Crystals that contain ruthenium: transverse speed of sound, bulk modulus and Young's modulus

The table below lists the transverse speed of sound, bulk modulus and Young's modulus of 12 crystals that contain ruthenium, all calculated with PET-OMat-S in UPET.

```json
[
  {"crystal": "FeCoRuGe", "structure": "F-43m", "transverse speed of sound (km/s)": 2.480, "bulk modulus (GPa)": 207.2, "Young's modulus (GPa)": 158.5},
  {"crystal": "HfNiRu2Si4", "structure": "Pm", "transverse speed of sound (km/s)": 2.772, "bulk modulus (GPa)": 160.0, "Young's modulus (GPa)": 161.2},
  {"crystal": "Ru4Ge3Sn", "structure": "R3", "transverse speed of sound (km/s)": 2.509, "bulk modulus (GPa)": 157.5, "Young's modulus (GPa)": 166.5},
  {"crystal": "MnRu3Ge4", "structure": "R3", "transverse speed of sound (km/s)": 2.679, "bulk modulus (GPa)": 147.3, "Young's modulus (GPa)": 174.1},
  {"crystal": "RuW3N4", "structure": "P3m1", "transverse speed of sound (km/s)": 2.345, "bulk modulus (GPa)": 265.0, "Young's modulus (GPa)": 188.8},
  {"crystal": "TaRuO4", "structure": "Cmmm", "transverse speed of sound (km/s)": 2.983, "bulk modulus (GPa)": 214.7, "Young's modulus (GPa)": 199.5},
  {"crystal": "Al2Ru", "structure": "Pnma", "transverse speed of sound (km/s)": 3.667, "bulk modulus (GPa)": 158.4, "Young's modulus (GPa)": 209.2},
  {"crystal": "Al6Co3PtRu2", "structure": "P4/mmm", "transverse speed of sound (km/s)": 3.332, "bulk modulus (GPa)": 178.0, "Young's modulus (GPa)": 226.8},
  {"crystal": "FeRuSi4", "structure": "P4/mmm", "transverse speed of sound (km/s)": 4.157, "bulk modulus (GPa)": 167.5, "Young's modulus (GPa)": 239.1},
  {"crystal": "IrRu3Si4", "structure": "Pm", "transverse speed of sound (km/s)": 3.440, "bulk modulus (GPa)": 219.2, "Young's modulus (GPa)": 279.9},
  {"crystal": "ZrHfRuN3", "structure": "P2_1/m", "transverse speed of sound (km/s)": 3.409, "bulk modulus (GPa)": 232.3, "Young's modulus (GPa)": 297.2},
  {"crystal": "NiRu3", "structure": "Pmmm", "transverse speed of sound (km/s)": 3.630, "bulk modulus (GPa)": 270.7, "Young's modulus (GPa)": 381.9}
]
```

The transverse speed of sound ranges from 2.345 km/s for RuW3N4 up to 4.157 km/s for FeRuSi4. There is a general tendency for the transverse speed of sound to be higher where the Young's modulus is higher. RuW3N4 and HfNiRu2Si4 are a case where the tendency fails, since RuW3N4 has the higher Young's modulus (188.8 GPa compared with 161.2 GPa) but a transverse speed of sound that is lower (2.345 km/s compared with 2.772 km/s). A further exception is found with ZrHfRuN3 and Al2Ru. Here ZrHfRuN3 has the higher Young's modulus (297.2 GPa against 209.2 GPa), yet its transverse speed of sound is lower than that of Al2Ru (3.409 km/s against 3.667 km/s). The mean transverse speed of sound is 2.556 km/s for the 3 crystals that contain germanium and 3.304 km/s for all the others.